### A comparison of formation energy and mean nearest-neighbour distance across crystals that contain silver

Using LAK in VASP, I worked out the formation energy and mean nearest-neighbour distance for 8 crystals that contain silver, and these calculated values make up the table below.

```
crystal,formation energy (eV/atom),mean nearest-neighbour distance (Å)
TaAgO3 (R-3c),-2.3930,2.1093
Ba2AgSbO6 (I4/m),-2.0051,2.1707
Ag3AsO4 (P-43n),-0.9479,1.9824
Ag6SbAsO8 (P23),-0.9064,2.0325
InAgSeS (I2_12_12_1),-0.6710,2.5710
Ti3Ag (Pm-3n),0.1606,2.6781
NbCo2Ag (Heusler),0.4849,2.6431
AgW (CsCl type),1.5040,2.8067
```

- Broadly speaking, the formation energy and the mean nearest-neighbour distance rise together, though there are some exceptions.
- Ag3AsO4 and TaAgO3 are a case where the tendency fails, since Ag3AsO4 has the higher formation energy (-0.9479 eV/atom compared with -2.3930 eV/atom) but a mean nearest-neighbour distance that is smaller (1.9824 Å compared with 2.1093 Å).
- If the table is split into the 4 crystals that contain oxygen and the remainder, the mean formation energy is -1.5631 eV/atom for the first group and 0.3696 eV/atom for the second.